Computed density of states near the Fermi level and formation energy for selected crystals of space group I4/mmm that contain ruthenium

In the table, 7 crystals of space group I4/mmm that contain ruthenium appear with their density of states near the Fermi level and formation energy. Each value was calculated with BEEF-vdW in VASP.

| crystal | DOS within 0.2 eV of the Fermi level (states/eV per atom) | formation energy (eV/atom) |
|---|---|---|
| RuMo2 | 1.3 | 0.20 |
| Ru8W | 1.2 | 0.08 |
| Ti3Ru4 | 1.1 | -0.27 |
| Nb2Ru | 1.0 | -0.20 |
| Ta2Ru | 0.9 | -0.30 |
| Al4Co2AgRu | 0.4 | -0.45 |
| Al4Co2RhRu | 0.3 | -0.75 |

The formation energy was highest for RuMo2 and lowest for Al4Co2RhRu, with values of 0.20 eV/atom and -0.75 eV/atom. As a rule, though not without exceptions, the crystals with the higher formation energy were also those with the higher density of states near the Fermi level. Comparing Nb2Ru with Ti3Ru4 gave a counterexample. The formation energy of Nb2Ru, -0.20 eV/atom, was higher than that of Ti3Ru4, -0.27 eV/atom, whereas its density of states near the Fermi level, 1.0 states/eV per atom, was lower than the 1.1 states/eV per atom found for Ti3Ru4.